# The density of states near the Fermi level, work function, surface energy and mean nearest-neighbour distance of films that contain platinum

What follows is a table of 13 films that contain platinum. For each, the density of states near the Fermi level, work function, surface energy and mean nearest-neighbour distance come from calculations with PBE, carried out in the unnamed plane-wave code.

```
crystal         crystal structure    film  DOS within 0.2 eV of the Fermi level (states/eV per atom)  work function (eV)  surface energy (J/m²)  mean nearest-neighbour distance (Å)
Pt3Te4(10-11)                R-3m   3.5 Å                                                      0.285                 5.0                    0.4                                 2.59
Li2PtSb(110)                F-43m  13.5 Å                                                      0.342                 4.0                    0.6                                 2.66
Pt3Te4Se2(010)                 Cm   7.9 Å                                                      0.514                 4.8                    0.7                                 2.56
AuPtSn2(11-20)              P-3m1   6.4 Å                                                      0.589                 4.3                    0.8                                 2.73
PtTeSe(11-20)                P3m1   7.8 Å                                                      0.647                 4.9                    0.8                                 2.54
TiPtSi2(010)               Pmc2_1  14.0 Å                                                      0.612                 4.8                    1.3                                 2.42
CoPtSi4(11-20)               R-3m   3.9 Å                                                      0.433                 4.7                    1.3                                 2.30
PdPtSi(10-10)               P-62m  22.4 Å                                                      0.235                 4.8                    1.5                                 2.44
Ni2PdPt(110)                 Pmmm   8.7 Å                                                      1.625                 5.2                    1.6                                 2.60
CoPt(11-20)                  R-3m   8.1 Å                                                      1.256                 4.9                    2.0                                 2.54
NiPt(110)                  P4/mmm   9.6 Å                                                      1.592                 5.3                    2.0                                 2.60
NiPtRu2(010)                 C2/m   6.7 Å                                                      1.787                 4.7                    2.4                                 2.54
Hf4CdPt(100)                 C2/m  11.5 Å                                                      1.239                 4.2                    2.5                                 2.83
```

The density of states near the Fermi level ranges from 0.235 states/eV per atom for PdPtSi(10-10) up to 1.787 states/eV per atom for NiPtRu2(010). The density of states near the Fermi level and the surface energy are broadly linked, in that crystals with a higher density of states near the Fermi level mostly show a higher surface energy. The tendency does not hold everywhere. Compared with PdPtSi(10-10), Pt3Te4Se2(010) has a higher density of states near the Fermi level (0.514 states/eV per atom against 0.235 states/eV per atom) but a lower surface energy (0.7 J/m² against 1.5 J/m²). A further exception appears with Ni2PdPt(110) and Hf4CdPt(100). The density of states near the Fermi level of Ni2PdPt(110) is higher, at 1.625 states/eV per atom compared with 1.239 states/eV per atom for Hf4CdPt(100), but its surface energy, 1.6 J/m², is lower than that of Hf4CdPt(100), which is 2.5 J/m².